## Results for crystals that contain gallium: Poisson's ratio, elastic constant C11 and elastic constant C12

This section turns to 11 crystals that contain gallium, whose Poisson's ratio, elastic constant C11 and elastic constant C12 were computed with MACE-MPA-0 as implemented in MACE and are listed in the table that follows.

```
crystal      structure  Poisson's ratio  C11 (GPa)  C12 (GPa)
Ga2In3Sb4As        R3m            0.303      76.28         30
GaAuTe2            R3m            0.372      51.53         31
Ga2CuPS2         I-4m2            0.311     131.40         33
GaIn5SbAs5        P3m1            0.318      85.47         36
Ca3GaO           Pm-3m            0.257      76.94         41
Sc2AlGa3P6        P31m            0.341     103.16         46
GdGaGe           P-6m2            0.251     124.00         57
AlGa3In4N8        P3m1            0.290     206.05         81
Sr3Ga2O6        I4/mmm            0.295     160.17        122
GaFe6Ge2         P-62m            0.389     193.44        140
Ga3InO6             R3            0.315     313.71        152
```

In this table, the elastic constant C11 and the Poisson's ratio do not appear to be related in any clear way. The highest Poisson's ratio in the table is found for GaFe6Ge2, namely 0.389, and the lowest for GdGaGe, namely 0.251.